# Density, mean nearest-neighbour distance and formation energy for a set of crystals of space group P2/m: calculated values

The table below lists the density, mean nearest-neighbour distance and formation energy of 10 crystals of space group P2/m, calculated with PET-OMat-S+D3(BJ) in UPET.

| crystal | density (g/cm³) | mean nearest-neighbour distance (Å) | formation energy (eV/atom) |
|---|---|---|---|
| Sn2TeSe2S | 5.88 | 2.72 | −0.32 |
| YScAlInN4 | 5.95 | 2.19 | −1.23 |
| Sc2PBrCl2 | 2.78 | 2.48 | −1.63 |
| AlIn5N6 | 7.89 | 2.24 | −0.06 |
| Sc5AlN6 | 4.31 | 2.19 | −1.96 |
| PtSnSe2S2 | 6.93 | 2.48 | −0.47 |
| BiSbTe2Se | 7.19 | 3.00 | −0.25 |
| W2SeS3 | 8.25 | 2.43 | −0.85 |
| TiPtS4 | 5.59 | 2.40 | −0.87 |
| LiInBi8Te14 | 7.68 | 3.05 | −0.28 |

As a rule, the crystals whose density is higher are also those whose formation energy is higher. The tendency is not without exceptions. Not every pair follows the trend, however. W2SeS3 has a higher density than BiSbTe2Se, with 8.25 g/cm³ compared with 7.19 g/cm³, but its formation energy of −0.85 eV/atom is lower than the −0.25 eV/atom of BiSbTe2Se.